**Table of band gap and volume per atom: crystals of space group I4mm**

This table holds calculated band gap and volume per atom for 9 crystals of space group I4mm. The method is LDA, and the program is CP2K 2026.2. The mean atomic mass is derived from the formula alone. Whether each of these crystals can be made is not shown by such calculations, and some are known only on paper.

| crystal | mean atomic mass (u) | band gap (eV) | volume per atom (Å³) |
|---|---|---|---|
| SnAs | 96.82 | 0.000 | 23.624 |
| Mg4SnTe2S3 | 56.73 | 0.000 | 22.103 |
| SnP | 74.84 | 0.000 | 21.257 |
| ZrTiAl6 | 37.62 | 0.000 | 15.722 |
| ZnSnO2 | 54.02 | 1.263 | 15.428 |
| GaMoAs | 80.20 | 0.000 | 14.631 |
| CaFe2AsP | 51.53 | 0.000 | 14.418 |
| YScAlN3 | 33.81 | 0.166 | 11.367 |
| ZrAlMoN3 | 42.70 | 0.000 | 9.907 |

The volume per atom is largest for SnAs, at 23.624 Å³, and smallest for ZrAlMoN3, at 9.907 Å³. A higher mean atomic mass tends to go with a larger volume per atom. Compare GaMoAs with Mg4SnTe2S3. With 80.20 u, GaMoAs has the higher mean atomic mass (against 56.73 u), yet its volume per atom of 14.631 Å³ is smaller than the 22.103 Å³ of Mg4SnTe2S3. A further exception is CaFe2AsP against ZrTiAl6: its mean atomic mass is higher (51.53 u against 37.62 u), but its volume per atom is smaller (14.418 Å³ against 15.722 Å³). For the 4 crystals that contain tin, the mean volume per atom comes to 20.603 Å³. The remaining crystals give 13.209 Å³.